### Point defects in crystals that contain tantalum: density of states near the Fermi level and distance to the site's neighbours

The table below lists the density of states near the Fermi level and distance to the site's neighbours of 12 point defects in crystals that contain tantalum, all calculated with LDA in the unnamed plane-wave code.

```
crystal	crystal structure	defect	DOS within 0.4 eV of the Fermi level (states/eV per atom)	mean distance to neighbours (Å)
Mg2TaPt3	P4/mmm	Zn-doped, cell of 24 atoms	0.400	2.75
TaNbC2	P-6m2	Mo-doped, cell of 36 atoms	0.700	2.21
TaC	WC type	Ti-doped, cell of 36 atoms	0.723	2.24
Ta2Si	Ibam	Ge-doped, −1% biaxial strain in the (100) plane, cell of 24 atoms	0.586	2.60
TiTaAl2	C2/m	Zn-doped, cell of 36 atoms	0.616	2.80
Ta3CrSe8	–	Cl-doped, sheet, cell of 36 atoms	0.338	2.62
Hf3TaNb2N6	P3m1	Ti-doped, cell of 48 atoms	0.302	2.17
TiTaNbC3	P3m1	Mo-doped, cell of 24 atoms	0.343	2.18
HfTa2C3	Immm	Si-doped, −1.5% biaxial strain in the (001) plane, cell of 30 atoms	0.277	2.38
TaAl3	I4/mmm	20% Zr	0.221	2.83
TaRe	Cmmm	Sc-doped, cell of 32 atoms	0.522	2.75
TiTa3C3	R3m	Zr-doped, cell of 28 atoms	0.402	2.27
```

- Of all entries, TaAl3 with 20% Zr has the largest distance to the site's neighbours at 2.83 Å, and Ti-doped Hf3TaNb2N6 has the smallest distance to the site's neighbours at 2.17 Å.
- No clear pattern connects density of states near the Fermi level with distance to the site's neighbours across the table.
- On average, the distance to the site's neighbours is 2.19 Å for the 3 crystals that contain niobium, and 2.58 Å for the others.